Calculated values (rev-vdW-DF2, VASP 6.6.1) of the change in volume per atom, density of states near the Fermi level and distance to the site's neighbours are tabulated for 6 point defects in crystals that contain palladium.

| crystal | crystal structure | defect | change in volume (%) | DOS within 0.4 eV of the Fermi level (states/eV per atom) | mean distance to neighbours (Å) |
|---|---|---|---|---|---|
| PdPtTe2S2 | Pm | Br-doped, cell of 24 atoms | 2.68 | 0.4 | 2.697 |
| PdSe2 | Pa-3 | 6.25% Sb | 1.00 | 0.6 | 2.651 |
| PdPtS4 | P2/m | Sn-doped, cell of 24 atoms | 5.31 | 0.2 | 2.562 |
| Pd2Se3S | Pc | 8.33% As | -7.09 | 0.6 | 2.500 |
| PdPtTe2 | R3m | 12.5% As | -1.93 | 0.5 | 2.461 |
| PdPtTeS | R3m | P-doped, cell of 28 atoms | 0.57 | 0.5 | 2.335 |

A tendency is seen for the density of states near the Fermi level to be lower in crystals whose change in volume per atom is larger. Against the tendency, the density of states near the Fermi level of PdSe2 with 6.25% Sb is higher than that of PdPtTe2 with 12.5% As (0.6 states/eV per atom against 0.5 states/eV per atom), although PdSe2 with 6.25% Sb has the larger change in volume per atom (1.00 % against -1.93 %).